## Computed minimum direct gap and ionisation energy of single layers

For 8 single layers, the table reports minimum direct gap and ionisation energy. All entries come from PBE0@PBE calculations run in GPAW 26.7.0. All crystal structures had been relaxed with PBEsol before these calculations.

```
crystal  minimum direct gap (eV)  ionisation energy (eV)
InCl3                      6.189                     9.6
InBr3                      4.998                     8.5
InI3                       3.625                     7.3
GeP                        3.130                     6.2
Sb2S3                      2.557                     6.0
Sr3SO6                     4.812                     5.8
AlBSb2                     2.117                     5.4
Sb2Te3                     1.767                     5.3
```

As a rule, though not always, the entries with a larger minimum direct gap also show a higher ionisation energy. Consider Sr3SO6 and GeP. Although the minimum direct gap of Sr3SO6 is larger (4.812 eV against 3.130 eV), its ionisation energy is lower: 5.8 eV against 6.2 eV. InCl3 has the largest minimum direct gap in the table, at 6.189 eV, and Sb2Te3 the smallest, at 1.767 eV. Averaged over the 3 crystals that contain antimony, the minimum direct gap is 2.147 eV. For the rest, it is 4.551 eV.